Crystals of four elements compared by minimum optical phonon frequency, elastic constant C33 and longitudinal speed of sound

The 20 crystals of four elements in this table are compared by minimum optical phonon frequency, elastic constant C33 and longitudinal speed of sound. The calculations used PET-OMat-S and were run in UPET.

| crystal | structure | min. optical phonon at Γ (cm⁻¹) | C33 (GPa) | longitudinal speed of sound (km/s) |
|---|---|---|---|---|
| YScAl2N4 | R3m | 126 | 457 | 8.8 |
| Mg3Hg3SeS5 | P3m1 | 20 | 84 | 3.9 |
| ZrTaCN | P4/mmm | 172 | 519 | 6.8 |
| CuRhSbAs | P3m1 | 85 | 172 | 3.9 |
| Li2ZrWO6 | R3 | 156 | 235 | 6.3 |
| AlAgHg2S4 | I-42m | 29 | 67 | 3.7 |
| GaInSbN | R3m | 57 | 111 | 3.8 |
| ScBBi2O6 | R3 | 87 | 61 | 4.1 |
| MnFe6CoPt2 | P4mm | 57 | 224 | 5.0 |
| Mg4SnTeSe4 | R3m | 48 | 98 | 4.6 |
| Si3Ge3SnC | R3m | 77 | 157 | 5.6 |
| Zn2Cd4Se3S3 | P3m1 | 25 | 97 | 3.9 |
| Ti3Mo2C2N3 | R3m | 79 | 405 | 8.2 |
| Zr8Al4CN3 | P-3m1 | 45 | 220 | 6.5 |
| Ca2TiRuO6 | P4/mmm | -189 | 293 | 7.8 |
| Ti2VCN2 | I4/mmm | 215 | 455 | 9.6 |
| HfZnCu2S4 | I-4 | 64 | 95 | 4.5 |
| MnFeNi3Ir3 | P-4m2 | 100 | 273 | 4.7 |
| Ti2AlFeO6 | R-3 | 144 | 225 | 7.0 |
| Fe6Co6NiPt | P4mm | 54 | 199 | 5.2 |

The longitudinal speed of sound is highest for Ti2VCN2 (9.6 km/s) and lowest for AlAgHg2S4 (3.7 km/s). Sorted by longitudinal speed of sound, the crystals fall roughly into the same order by elastic constant C33. A higher longitudinal speed of sound usually comes with a higher elastic constant C33. The tendency does not hold for ScBBi2O6 and GaInSbN. The longitudinal speed of sound of ScBBi2O6, 4.1 km/s, is higher than that of GaInSbN, 3.8 km/s, but its elastic constant C33, 61 GPa, is lower than the 111 GPa of GaInSbN. Among the 4 crystals that contain titanium, the longitudinal speed of sound averages 8.2 km/s, and among the others it averages 5.1 km/s.

By convention, the table reports imaginary phonon frequencies as negative numbers. Any such value means that this form of the structure is not stable.